### Crystals of space group P2/c: lattice parameter c, band gap and lattice parameter b

The table lists the lattice parameter c, band gap and lattice parameter b of 7 crystals of space group P2/c, calculated with PBEsol in SIESTA.

```
crystal   c (Å)  band gap (eV)  b (Å)
TaAlO4   4.8873           3.63   5.45
ZrGeO4   5.6952           3.19   5.50
ZrTiO4   5.7680           2.73   5.50
TiWO4    4.8453           0.00   5.60
VWO4     5.0046           0.00   5.60
NbInO4   5.1506           3.05   5.81
MgWS4    5.9638           0.00   7.18
```

- If we average over the 3 crystals that contain tungsten, we obtain a band gap of 0.00 eV. The remaining crystals give 3.15 eV.
- Crystals with a larger band gap mostly have a smaller lattice parameter b.
- NbInO4 runs against this tendency: its band gap is larger than that of TiWO4 (3.05 eV against 0.00 eV), yet its lattice parameter b is larger (5.81 Å against 5.60 Å).